## Crystals that contain ruthenium, calculated maximum atomic spin moment and density of states near the Fermi level

For 13 crystals that contain ruthenium, maximum atomic spin moment and density of states near the Fermi level were calculated with LDA using Quantum ESPRESSO. The results are tabulated below. The underlying structures come from a prior relaxation with PBE. Unlike the other columns, the mean atomic mass comes from the formula alone.

```
crystal	structure	max. spin moment of an atom (μB)	DOS within 0.2 eV of the Fermi level (states/eV per atom)	mean atomic mass (u)
Ba2NbRuO6	P4/mmm	0.57	0.35	56
NiPt2RuSi4	Pm	0.00	0.40	83
Sr2NbRuO6	I4/m	0.47	0.41	47
SrRuO3	I4/mcm	0.76	0.67	47
BaSrRu2O6	Imm2	0.80	0.67	52
BaRu2PbO6	I-42m	0.72	0.72	64
SrRu2PbO6	I-42m	0.66	0.74	59
Tl3RuF6	Fm-3m	0.62	0.75	83
BaRuO3	cubic perovskite	0.63	0.80	57
MnCoPtRu	P4mm	3.12	1.25	103
CoRu	C2/m	0.94	1.31	80
Co2IrRu	C2/m	1.24	1.46	103
Fe5Pt2Ru	Cmmm	2.65	1.46	96
```

The 3 crystals that contain cobalt have a mean density of states near the Fermi level of 1.34 states/eV per atom, the others one of 0.70 states/eV per atom. In most cases, the density of states near the Fermi level increases as the maximum atomic spin moment does. BaSrRu2O6 departs from this. Its maximum atomic spin moment is larger than that of BaRuO3 (0.80 μB against 0.63 μB), yet its density of states near the Fermi level is lower (0.67 states/eV per atom against 0.80 states/eV per atom).